### Crystals that contain oxygen: shear modulus and elastic constant C44

Below are 9 crystals that contain oxygen. For each one, the table shows the shear modulus and elastic constant C44 that come out of our PBEsol calculations in VASP.

```
crystal,structure,shear modulus (GPa),C44 (GPa)
SnSiO4,P-42_1m,129,125.4
Al3GaO6,R-3,111,72.5
ZrO2,rutile,95,94.1
ScInO3,R32,69,69.7
ZrPb2O6,P-3m1,61,107.7
Sr3NiO4,Pm-3m,54,47.9
MgBi2O6,P-42_1m,52,46.7
ScAuO2,P6_3/mmc,44,18.6
AgNO3,R3c,10,11.1
```

If we scan the elastic constant C44 column, SnSiO4 comes out on top and AgNO3 ends up at the bottom. Shear modulus and elastic constant C44 tend to move together here: a higher shear modulus usually comes with a higher elastic constant C44. Not every pair follows it. Al3GaO6 has a shear modulus of 111 GPa and ZrPb2O6 one of 61 GPa, but the elastic constant C44 of Al3GaO6 is 72.5 GPa, which is lower than the 107.7 GPa of ZrPb2O6.